# Record of minimum direct gaps for crystals of four elements

Runs in VASP with r2SCAN0 gave the minimum direct gaps of the 14 crystals of four elements listed in the table. Structures used here came from an earlier relaxation with PBEsol. The column for mean atomic mass came from the chemical formula alone, not from any calculation.

| crystal | structure | mean atomic mass (u) | minimum direct gap (eV) |
|---|---|---|---|
| Ba2ZrSnO6 | Fm-3m | 58 | 7.266 |
| LaScAl2O6 | R32 | 33 | 6.782 |
| LuTa2AlO8 | P2 | 58 | 6.644 |
| ScInSi2O7 | C2 | 30 | 6.612 |
| Mg2HfSnO6 | R3 | 44 | 6.365 |
| Zr2HfTiO8 | P-42m | 45 | 6.225 |
| Li2TaNbO6 | Amm2 | 38 | 6.109 |
| KZr2AlO6 | Amm2 | 34 | 5.958 |
| ZrHfTi2O8 | P2 | 41 | 5.522 |
| ScAlCu2O4 | P-3m1 | 33 | 4.724 |
| YV2BiO8 | I-4 | 44 | 4.671 |
| LiTa2AgO6 | R3 | 57 | 4.657 |
| YScAlN3 | Imm2 | 34 | 3.326 |
| YSc4GaN6 | P4mm | 35 | 1.982 |

Comparing the minimum direct gap with the mean atomic mass gave no clear pattern for this set. YV2BiO8 and LiTa2AgO6 had nearly the same minimum direct gap (4.671 eV and 4.657 eV) but clearly different values of mean atomic mass (44 u and 57 u).